## Table of band gap and mean nearest-neighbour distance for crystals that contain oxygen

Here is what I got for 14 crystals that contain oxygen. The table lists their band gap and mean nearest-neighbour distance, all calculated with HSE06 in the unnamed plane-wave code.

| crystal | structure | band gap (eV) | mean nearest-neighbour distance (Å) |
|---|---|---|---|
| Ba2SnO4 | I4/mmm | 4.45 | 2.229 |
| MgV2O6 | C2/m | 4.26 | 1.722 |
| SrGeO3 | cubic perovskite | 2.08 | 2.056 |
| PdRhO2 | R-3m | 0.00 | 1.991 |
| CuWO4 | P2/c | 3.07 | 1.851 |
| Ba2CuP2O8 | C2/m | 3.65 | 1.735 |
| WMoO6 | P4/n | 1.67 | 1.789 |
| Ir3SiO8 | Immm | 0.00 | 1.849 |
| Cu4SeO | P-43m | 2.37 | 1.922 |
| BaAl2O4 | P6_322 | 5.60 | 1.909 |
| Y3InO | Pm-3m | 0.00 | 2.580 |
| LuWO4 | Cmmm | 0.00 | 1.985 |
| La3LuAl4O12 | Im-3m | 4.83 | 2.027 |
| SrNiO3 | P6_3mc | 3.18 | 1.997 |

The mean band gap is 4.57 eV among the 3 crystals that contain barium, against 1.95 eV among those that don't. For these entries the band gap and the mean nearest-neighbour distance look unrelated, at least without a clear trend one way or the other.